Calculated effective electron mass, mean nearest-neighbour distance and effective hole mass of crystals that contain germanium

Listed below are 6 crystals that contain germanium together with their effective electron mass, mean nearest-neighbour distance and effective hole mass. These quantities were computed with PBE, and the calculations were run in VASP 6.6.1. Do not count the mean atomic mass among the results. You can work it out from the formula.

\begin{tabular}{lrrrrr}
\hline
crystal & structure & electron mass (mₑ) & mean nearest-neighbour distance (Å) & mean atomic mass (u) & hole mass (mₑ) \\
\hline
GeTeO4 & Cmmm & 0.86 & 1.983 & 44.0 & 0.56 \\
HfGeSn2P4 & Cm & 0.53 & 2.429 & 76.6 & 0.82 \\
SiGeSnS6 & Cc & 0.57 & 2.215 & 45.8 & 1.36 \\
GeSnO4 & P2\_1/c & 0.18 & 1.936 & 42.6 & 1.52 \\
HfSiGe2O8 & P-1 & 0.33 & 1.865 & 40.0 & 1.57 \\
SiGe3O8 & P3m1 & 0.38 & 1.681 & 31.2 & 2.09 \\
\hline
\end{tabular}

Try ranking the rows. By mean nearest-neighbour distance or by mean atomic mass, the sequence is identical. Not one crystal changes place. For HfGeSn2P4 the mean nearest-neighbour distance is 2.429 Å. No crystal in the table goes above that. For SiGe3O8 it is 1.681 Å, and none goes below.